# Calculated maximum shift of a host atom and defect formation energy for point defects in crystals that contain silicon

Below are maximum shift of a host atom and defect formation energy of 10 point defects in crystals that contain silicon. All values were calculated in UPET with PET-OMat-S.

| crystal | crystal structure | defect | max. shift of a host atom (Å) | defect formation energy (eV) |
|---|---|---|---|---|
| SiGeO4 | Pmmm | Ge vacancy (site 1 of 2), cell of 35 atoms | 0.106 | 10.27 |
| Si4SnC5 | P3m1 | C-on-Si antisite (site 2 of 4), cell of 40 atoms | 0.225 | 4.31 |
| Si5SnC6 | P3m1 | Si-on-C antisite (site 5 of 6), cell of 36 atoms | 0.290 | 2.18 |
| Ta5Si3 | P6_3/mcm | Si vacancy, cell of 31 atoms | 0.105 | 1.94 |
| Ni4SiGe | Pmn2_1 | Si-on-Ni antisite (site 4 of 4), cell of 24 atoms | 0.299 | 1.45 |
| WSiC2 | P3m1 | Si-on-C antisite (next to 1 Si and 3 W), cell of 32 atoms | 0.341 | 1.29 |
| W2Si3Ge | Cmmm | H interstitial, cell of 25 atoms | 0.134 | 1.25 |
| Zr2SiC | Pmc2_1 | Si interstitial, cell of 33 atoms | 1.766 | 1.15 |
| Si4GeSn3 | P-43m | H interstitial, cell of 33 atoms | 0.471 | 0.92 |
| CoNiSi4 | R-3m | Co interstitial, cell of 25 atoms | 0.089 | −0.15 |

The maximum shift of a host atom does not follow the defect formation energy in any clear way here. The defect formation energy ranges from −0.15 eV for the Co interstitial in CoNiSi4 to 10.27 eV for the Ge vacancy in SiGeO4.

Only neutral defects are considered, and atoms are exchanged with the pure elements.